For 17 crystals that contain sulfur, the band gap, volume per atom and density were calculated with r2SCAN+rVV10 using VASP. The values are given below. Unlike the other columns, the mean atomic mass is taken from the formula rather than from the calculations.

```
crystal      structure  mean atomic mass (u)  band gap (eV)  volume per atom (Å³)  density (g/cm³)
LiS           P6_3/mmc                 19.50           1.37                  16.1              2.0
H2C6S2I2O          P-1                 31.38           0.00                  16.5              3.2
NbNiS4           P-6m2                 46.64           0.00                  18.3              4.2
NbMo3S8           Imm2                 53.10           0.00                  18.4              4.8
ReSeS              R3m                 99.08           0.00                  19.0              8.7
PdMoS4            Imma                 55.10           0.00                  19.4              4.7
W4Se7S              Cm                110.02           1.08                  20.4              8.9
TiS2              R-3m                 37.33           0.18                  21.1              2.9
Cd2SeS          P4/nmm                 83.96           0.16                  21.5              6.5
ZrHfS4            P2/m                 66.33           1.22                  22.5              4.9
TiSnSe2S2         P2/m                 64.77           0.00                  23.0              4.7
SnSeS             C2/m                 76.58           1.22                  24.8              5.1
MgCdSeS           P3m1                 61.94           1.93                  25.4              4.0
Sn2SeS            Pmm2                 87.11           0.00                  25.8              5.6
Al4In4Se5S3         Pm                 66.14           1.44                  26.1              4.2
Hg2SeS              Cm                128.05           0.00                  27.5              7.7
BiAsTe2S           R3m                114.23           0.46                  28.6              6.6
```

In terms of volume per atom, BiAsTe2S comes out on top with 28.6 Å³, and LiS at the bottom with 16.1 Å³. Mean atomic mass and volume per atom follow each other loosely: the crystals with a higher mean atomic mass are mostly those with a larger volume per atom.

Exceptions exist, such as ReSeS compared with MgCdSeS. The mean atomic mass of ReSeS (99.08 u) is higher than that of MgCdSeS (61.94 u), but its volume per atom (19.0 Å³) is smaller than 25.4 Å³. A mean volume per atom of 23.7 Å³ is obtained for the 9 crystals that contain selenium, compared with 20.1 Å³ for the others.